# Calculated density of states near the Fermi level and distance to the site's neighbours for point defects in crystals that contain selenium

Here we have 11 point defects in crystals that contain selenium, and the table gives their density of states near the Fermi level and distance to the site's neighbours as we calculate them with PBE in VASP.

```
crystal     crystal structure                                                               defect  DOS within 0.4 eV of the Fermi level (states/eV per atom)  mean distance to neighbours (Å)
NiAsSe                  P2_13                                           Si-doped, cell of 24 atoms                                                      0.478                            2.393
YSe                 rock salt                                                              12.5% P                                                      0.425                            2.726
PdSe2                    Pa-3                                           Bi-doped, cell of 24 atoms                                                      0.549                            2.742
PdSe                NiAs type                                           Au-doped, cell of 36 atoms                                                      0.563                            2.773
PtSe2                       –                                                        25% Bi, sheet                                                      0.211                            2.850
Cd2SeS                   R-3m                                                               25% As                                                      0.233                            2.886
NbWSe2S2                    –                                                      12.5% As, sheet                                                      0.492                            2.616
PdPtTe2Se2                 Pm                                            P-doped, cell of 24 atoms                                                      0.361                            2.397
HfTaSe4                     –                                                      12.5% Bi, sheet                                                      0.406                            3.020
ScBSe3                  I-4m2  Si-doped, −1.5% biaxial strain in the (001) plane, cell of 25 atoms                                                      0.160                            2.366
CuSe2                    Pnnm                                                              6.25% S                                                      0.490                            2.416
```

We find no clear link between distance to the site's neighbours and density of states near the Fermi level across this table. Of all these crystals, Si-doped ScBSe3 shows the smallest distance to the site's neighbours at 2.366 Å, while HfTaSe4 with 12.5% Bi reaches 3.020 Å, the largest distance to the site's neighbours here.